Here we look at 18 crystals that contain calcium. For each of them the table gives the band gap, formation energy, density and volume per atom, calculated with PBEsol in VASP.

```
crystal             band gap (eV)  formation energy (eV/atom)  density (g/cm³)  volume per atom (Å³)
CaSi2 (fluorite)              0.0                        0.45             2.32                  23.0
SrCa6Sn (P4/mmm)              0.0                       −0.19             2.54                  36.5
Ca2MgCdPd (Imm2)              0.0                       −0.42             4.34                  24.7
Ca3SnSe (Pm-3m)               0.0                       −0.97             3.36                  31.4
CaZnTeSe (P3m1)               1.4                       −1.01             4.11                  31.5
Na3CaLaSe4 (P-43m)            2.5                       −1.27             3.24                  32.1
Ca8Bi3PO2 (Amm2)              0.9                       −1.61             4.82                  24.8
Ca4TeSe3 (Cm)                 2.5                       −1.62             2.99                  36.4
Sr3CaTe4 (Pm-3m)              1.5                       −1.70             4.82                  35.0
SrCaCu2O4 (P4/mmm)            0.0                       −1.85             5.40                  12.3
CaMg2ZnCd2O6 (Cm)             1.2                       −1.95             4.67                  14.1
CaZnO2 (I4_1/amd)             2.4                       −2.20             4.86                  11.7
Ca2NbSnO6 (Pmm2)              0.0                       −2.52             4.86                  13.3
CaHfCuO4 (I4mm)               0.0                       −2.53             7.25                  11.3
SrCaNbSnO6 (P4mm)             0.0                       −2.56             5.32                  13.6
Ca2ScSbO6 (P4/mmm)            1.6                       −2.63             4.47                  12.7
Ca2ZrGeO6 (Amm2)              2.9                       −2.79             4.43                  12.7
CaTiF6 (Fm-3m)                4.8                       −3.66             2.40                  17.4
```

- There is a tendency in the table for the volume per atom to be larger where the formation energy is higher.
- CaSi2 and Ca4TeSe3 are one example that goes against this tendency. CaSi2 has the higher formation energy (0.45 eV/atom against −1.62 eV/atom), but its volume per atom is smaller: 23.0 Å³ against 36.4 Å³.
- Likewise, SrCaCu2O4 has a higher formation energy than CaTiF6 (−1.85 eV/atom and −3.66 eV/atom), and still its volume per atom is smaller, at 12.3 Å³ for SrCaCu2O4 and 17.4 Å³ for CaTiF6.
- The formation energy is almost the same for Ca8Bi3PO2 and Ca4TeSe3, at −1.61 eV/atom and −1.62 eV/atom. Their volumes per atom, 24.8 Å³ and 36.4 Å³, differ clearly.
- The mean volume per atom is 14.1 Å³ for the 9 crystals that contain oxygen, and 29.8 Å³ for those that do not.